**Density and mean nearest-neighbour distance for a set of crystals of space group Pnma that contain oxygen**

Below are the density and mean nearest-neighbour distance of 9 crystals of space group Pnma that contain oxygen. They come from MACE-MPA-0 calculations in MACE. The column for mean atomic mass is derived from the formula rather than calculated.

| crystal | density (g/cm³) | mean atomic mass (u) | mean nearest-neighbour distance (Å) |
|---|---|---|---|
| MgSiO3 | 3.95 | 20 | 1.85 |
| NaMnPO4 | 3.28 | 25 | 1.76 |
| ZnAl2O4 | 4.52 | 26 | 1.87 |
| SnSO5 | 3.45 | 33 | 1.60 |
| YCrO3 | 5.47 | 38 | 2.07 |
| SnSeO5 | 3.77 | 40 | 1.75 |
| SnTeO5 | 4.06 | 47 | 1.87 |
| BaSeO4 | 4.65 | 47 | 1.85 |
| LaInO3 | 6.96 | 60 | 2.23 |

The density ranges from 3.28 g/cm³ for NaMnPO4 to 6.96 g/cm³ for LaInO3. The density largely follows the mean nearest-neighbour distance. Crystals with a larger mean nearest-neighbour distance mostly show a higher density. Compare SnTeO5 with BaSeO4. The mean nearest-neighbour distance of SnTeO5 is larger, at 1.87 Å against 1.85 Å. But its density is lower, at 4.06 g/cm³ against 4.65 g/cm³. The mean density is 3.76 g/cm³ among the 3 crystals that contain tin and 4.80 g/cm³ among the remaining ones. Consider SnSO5 3.45 g/cm³, SnSeO5 3.77 g/cm³, SnTeO5 4.06 g/cm³. Here one element is replaced by the next one down its group. Each step raises the density.